# Calculated mean nearest-neighbour distance, formation energy and minimum direct gap for crystals that contain tin

Below you will find mean nearest-neighbour distance, formation energy and minimum direct gap of 9 crystals that contain tin. The numbers come from PBE+D3 calculations run in GPAW. Mean atomic mass is listed for reference only. It comes from the formula, not from the calculations.

```
crystal         structure  mean nearest-neighbour distance (Å)  formation energy (eV/atom)  mean atomic mass (u)  minimum direct gap (eV)
SnC                  P3m1                               2.1871                        0.73                 65.36                     0.78
SnSeS                C2/m                               2.6334                       −0.43                 76.58                     1.06
Si4SnC5               I-4                               1.9205                       −0.03                 29.11                     2.14
SnS2            CdI2 type                               2.5870                       −0.50                 60.94                     1.82
SnS2                I-42d                               2.4238                       −0.42                 60.94                     1.69
SnS2                Fd-3m                               2.5859                       −0.49                 60.94                     1.23
SnSeS                P3m1                               2.6476                       −0.42                 76.58                     1.31
SnS2               P6_3mc                               2.5868                       −0.50                 60.94                     1.50
CsSnI3   cubic perovskite                               3.3729                       −1.25                126.46                     0.34
```

Of all the crystals listed, SnC has the highest formation energy (0.73 eV/atom) and CsSnI3 the lowest (−1.25 eV/atom). In most cases a larger mean nearest-neighbour distance goes along with a lower formation energy. Compare SnSeS (P3m1) with SnS2 (P6_3mc): SnSeS (P3m1) has the larger mean nearest-neighbour distance, 2.6476 Å against 2.5868 Å, and still its formation energy is higher, −0.42 eV/atom against −0.50 eV/atom.